## Calculated formation energy, mean nearest-neighbour distance, minimum optical phonon frequency and maximum zone-centre phonon frequency without LO shift for crystals of space group Pmm2

Scope: 9 crystals of space group Pmm2. Quantities: formation energy, mean nearest-neighbour distance, minimum optical phonon frequency and maximum zone-centre phonon frequency without LO shift. All were calculated with PET-OMat-S in UPET.

```
crystal      formation energy (eV/atom)  mean nearest-neighbour distance (Å)  min. optical phonon at Γ (cm⁻¹)  max. phonon at Γ, no LO shift (cm⁻¹)
Pd2SiGe                           −0.35                               2.5137                               54                                306.42
MnCuAuPt                          −0.21                               2.7004                               79                                208.98
Ru12WMo3                          −0.06                               2.6884                               84                                213.67
HfTiV2N4                          −1.39                               2.0885                             −208                                607.67
HfNbPb2S6                         −0.82                               2.4840                               17                                446.50
GaCuAg5Sn                          0.01                               2.8389                               47                                158.83
HfTiCuSb3                         −0.30                               2.8436                               65                                221.61
Ni2Cu3AgSn2                        0.01                               2.6730                               78                                205.88
NiPtW2                            −0.09                               2.7060                               73                                200.27
```

For crystals that contain hafnium (3 of them), the average formation energy is −0.84 eV/atom. For the others it is −0.11 eV/atom. Crystals with a higher maximum zone-centre phonon frequency without LO shift mostly have a lower formation energy. The trend fails for Ru12WMo3 and MnCuAuPt. Of the two, Ru12WMo3 has the higher maximum zone-centre phonon frequency without LO shift, at 213.67 cm⁻¹ against 208.98 cm⁻¹. Yet its formation energy of −0.06 eV/atom is higher than the −0.21 eV/atom of MnCuAuPt. The table lists imaginary frequencies as negative numbers. If one appears, the structure is not stable in this form. Caveat: a calculated result does not mean the crystal can be made. Some of these crystals exist only on paper.